**Computed values of minimum optical phonon frequency, elastic constant C33, Young's modulus and Poisson's ratio, crystals that contain oxygen**

The table below lists 10 crystals that contain oxygen with their minimum optical phonon frequency, elastic constant C33, Young's modulus and Poisson's ratio. All values were calculated with MACE-MPA-0+D3(BJ) in MACE 0.3.16.

\begin{tabular}{lrrrrr}
\hline
crystal & structure & min. optical phonon at Γ (cm⁻¹) & C33 (GPa) & Young's modulus (GPa) & Poisson's ratio \\
\hline
TiSiO4 & I4\_1md & 153.8 & 582 & 362.1 & 0.266 \\
Sr2SiO4 & I4/mmm & 145.5 & 243 & 215.5 & 0.242 \\
Ce2TiO6 & P-3m1 & -149.2 & 252 & 185.4 & 0.344 \\
LaLuAl2O6 & P-3m1 & 85.8 & 268 & 168.4 & 0.322 \\
Pb4BiSb3O14 & R-3m & -219.2 & 202 & 149.8 & 0.309 \\
AlFeBi2O6 & R3 & 83.5 & 165 & 142.1 & 0.285 \\
Al2CdSnO6 & P-3m1 & 64.0 & 99 & 133.0 & 0.315 \\
Cd2SiSnO6 & R3 & 108.3 & 197 & 129.3 & 0.353 \\
LaIn2AsO6 & P-3m1 & -276.8 & 149 & 111.5 & 0.344 \\
AgIO4 & I-42m & 59.8 & 8 & 13.7 & 0.349 \\
\hline
\end{tabular}

Looking at the Poisson's ratio column, the values range from 0.242 for Sr2SiO4 up to 0.353 for Cd2SiSnO6. In most cases, the crystal with the higher Young's modulus has the lower Poisson's ratio. This does not hold for Ce2TiO6 and AlFeBi2O6. The Young's modulus of Ce2TiO6 is higher (185.4 GPa against 142.1 GPa), but its Poisson's ratio of 0.344 is higher than the 0.285 of AlFeBi2O6. Among the entries, 3 crystals contain silicon. Their Poisson's ratio averages 0.287, and that of the other crystals 0.324.

A negative number in the phonon table stands for an imaginary frequency. It tells us that the structure is not stable in this form.